Calculations with PBEsol in VASP provide the density of states near the Fermi level, degree of spin polarisation near the Fermi level and lattice parameter a of 8 crystals of space group P-3m1 that contain selenium, which are given in the table below.

```
crystal	DOS within 0.2 eV of the Fermi level (states/eV per atom)	degree of spin polarisation (%)	a (Å)
Nd2Se3	3.5	100	4.6440
Pr2SeO2	2.6	100	3.9133
CaMn2Se3	0.3	26	3.9054
Mn3Te2Se	0.7	39	3.8639
MnZnSe2	0.3	5	3.7616
MnNiSe2	0.5	30	3.6368
VCrSe2	1.0	40	3.6313
CrNiSe2	0.6	52	3.5960
```

For the 4 crystals that contain manganese, the degree of spin polarisation near the Fermi level averages 25 %, against 73 % for the other crystals. A tendency can be seen in the table: a higher degree of spin polarisation near the Fermi level mostly comes with a higher density of states near the Fermi level. Not every pair follows this pattern. For CrNiSe2 the degree of spin polarisation near the Fermi level is 52 % and for Mn3Te2Se it is 39 %, so CrNiSe2 has the higher degree of spin polarisation near the Fermi level, yet the density of states near the Fermi level of CrNiSe2, 0.6 states/eV per atom, is lower than the 0.7 states/eV per atom of Mn3Te2Se.